**Calculated density, lattice parameter a and band gap of crystals of space group Pbca**

Below are the density, lattice parameter a and band gap of 6 crystals of space group Pbca, as calculated using PBE in Quantum ESPRESSO.

| crystal | density (g/cm³) | a (Å) | band gap (eV) |
|---|---|---|---|
| WO3 | 6.726 | 7.55 | 1.4 |
| NbO2 | 6.310 | 5.01 | 0.0 |
| ZnAs | 5.802 | 5.74 | 0.3 |
| In2O3 | 7.077 | 5.59 | 0.9 |
| HfO2 | 9.862 | 5.19 | 4.1 |
| CdSb | 6.432 | 6.60 | 0.0 |

There is a general tendency for the density to be higher where the band gap is larger. Compare ZnAs with CdSb: band gap 0.3 eV against 0.0 eV, density 5.802 g/cm³ against 6.432 g/cm³. Here the larger band gap comes with a lower density, contrary to the tendency.